## Results for films that contain sodium: band gap and surface energy

For 14 films that contain sodium, band gap and surface energy were calculated with PBE in GPAW 26.7.0. The table sums up what came out.

```
crystal,crystal structure,film,band gap (eV),surface energy (J/m²)
NaSbO3(10-11),R-3,9.0 Å,1.9,0.90
NaMnP(100),P4/nmm,3.8 Å,0.0,0.88
NaLaTi2O6(100),I-42m,10.9 Å,2.5,0.81
Na2MgPb(10-10),P6_3/mmc,17.8 Å,0.0,0.60
NaYInAg(110),P4mm,5.1 Å,0.0,0.55
Na2LiGaAs2(110),Cmce,13.9 Å,0.7,0.50
NaCdAu2Ge2(100),Imm2,4.3 Å,0.0,0.50
NaBiTeSe(11-20),R3m,6.5 Å,0.6,0.46
Na3Sb(10-10),P6_3/mmc,4.6 Å,0.4,0.44
NaC(110),I4_1/acd,9.6 Å,3.4,0.42
Na2Au(100),I4/mcm,14.8 Å,0.0,0.35
Na4H3F(110),P4/mmm,12.0 Å,3.5,0.21
BaNa9(11-20),P-6m2,3.9 Å,0.0,0.20
CsNaAu2(110),P4/mmm,5.6 Å,0.3,0.15
```

Knowing the surface energy of a crystal here tells you little about its band gap. The 3 crystals that contain gold have a mean surface energy of 0.33 J/m², against 0.54 J/m² for the rest.